Calculated bulk modulus, Debye temperature, Poisson's ratio and volume per atom of crystals of space group P3m1

Below are 11 crystals of space group P3m1 with their bulk modulus, Debye temperature, Poisson's ratio and volume per atom. We computed them with PET-OMat-S, using UPET 0.3.1.

```
crystal,bulk modulus (GPa),elastic Debye temperature (K),Poisson's ratio,volume per atom (Å³)
MnMoH,196.86,431.7,0.3497,9.6
AlAuTe2,42.25,131.2,0.3950,31.6
TiCo6Si3Ge3,185.17,562.1,0.2474,12.4
CdCuS2,61.90,213.0,0.3925,21.5
Ni2AgRh,163.59,338.5,0.3399,13.5
V3Ga2WC2,175.30,530.4,0.2288,12.4
Ta2ReMoP4,210.48,451.2,0.2606,15.1
Mn2SeS,51.63,252.3,0.3437,24.3
Mg3Zn2CdS6,57.83,314.5,0.3306,22.6
CoNi2Cu2Rh,181.02,422.1,0.3089,11.9
AlCuAg,107.17,282.7,0.3660,15.1
```

The volume per atom is largest for AlAuTe2, with 31.6 Å³, and smallest for MnMoH, with 9.6 Å³. In most cases, the crystal with the higher bulk modulus has the smaller volume per atom. Ta2ReMoP4 and V3Ga2WC2 break the trend. With 210.48 GPa, the bulk modulus of Ta2ReMoP4 is higher than the 175.30 GPa of V3Ga2WC2. The volume per atom of Ta2ReMoP4 is larger, though: 15.1 Å³ against 12.4 Å³. For the 3 crystals that contain sulfur, the volume per atom averages 22.8 Å³. The remaining crystals average 15.2 Å³.